### Calculated minimum direct gap, formation energy and volume per atom of crystals of three elements

For 9 crystals of three elements, the table gives the minimum direct gap, formation energy and volume per atom as vdW-DF-C09 calculations in SIESTA 5.4.2 yield them.

| crystal | structure | minimum direct gap (eV) | formation energy (eV/atom) | volume per atom (Å³) |
|---|---|---|---|---|
| Mg2GeO4 | spinel | 2.893 | -2.5189 | 10.299 |
| LaGaO3 | cubic perovskite | 3.566 | -3.0165 | 11.725 |
| PbZrO3 | cubic perovskite | 2.369 | -2.7006 | 14.347 |
| Ge3Pb5O8 | Imm2 | 0.895 | -1.2209 | 17.830 |
| GaBAs2 | R3m | 0.437 | 0.0235 | 18.437 |
| Sn3Se2S4 | C2/m | 0.825 | -0.5160 | 24.067 |
| Ta3VS10 | Pm | 0.732 | -0.7907 | 25.963 |
| NaAg3I4 | P-43m | 1.924 | -0.6987 | 36.404 |
| Pb2TeSe | P3m1 | 0.829 | -0.2747 | 38.983 |

- The formation energy and the minimum direct gap mostly move in opposite directions in this table.
- Pb2TeSe and Ta3VS10 run against this trend: Pb2TeSe has the higher formation energy (-0.2747 eV/atom against -0.7907 eV/atom), yet its minimum direct gap is larger, 0.829 eV against 0.732 eV.
- Averaged over the 4 crystals that contain oxygen, the formation energy comes to -2.3642 eV/atom, compared with -0.4513 eV/atom for the rest.
- The formation energy ranges from -3.0165 eV/atom for LaGaO3 to 0.0235 eV/atom for GaBAs2.